The table below gives the entropy at 298 K, shear modulus, basal-plane thermal expansion coefficient at 300 K and formation energy of 11 crystals of space group P-3m1. All values were calculated with PBEsol in VASP 6.6.1.

```
crystal,entropy at 298 K (J/(K·mol of atoms)),shear modulus (GPa),basal-plane thermal expansion coefficient at 300 K (×10⁻⁶/K),formation energy (eV/atom)
SnPb2S3,43.9,33.3,23,-0.518
Ti2TaC2N,15.8,213.4,6,-1.210
Al2Ni,25.7,53.4,16,-0.314
BaCd2As2,42.8,28.6,12,-0.641
Pb3Te2S,51.5,28.1,20,-0.417
GaIn2N3,23.7,94.7,15,0.078
Zr2TaC2N,18.3,190.5,5,-1.243
RhRu,29.0,154.1,6,-0.012
Al3Ni2,23.6,92.2,11,-0.628
SrZn2P2,31.7,44.4,11,-0.701
Sc2InN3,18.6,124.6,9,-1.317
```

No crystal in the table exceeds the shear modulus of Ti2TaC2N, which is 213.4 GPa, and none falls below that of Pb3Te2S, which is 28.1 GPa. If one sorts the crystals by entropy at 298 K, the shear modulus mostly moves the other way: a higher entropy at 298 K tends to come with a lower shear modulus. The tendency does not hold for RhRu and Al3Ni2. With 29.0 J/(K·mol of atoms) against 23.6 J/(K·mol of atoms), RhRu has the higher entropy at 298 K, but with 154.1 GPa against 92.2 GPa, its shear modulus is higher. The mean shear modulus is 155.8 GPa for the 4 crystals that contain nitrogen and 62.0 GPa for all others.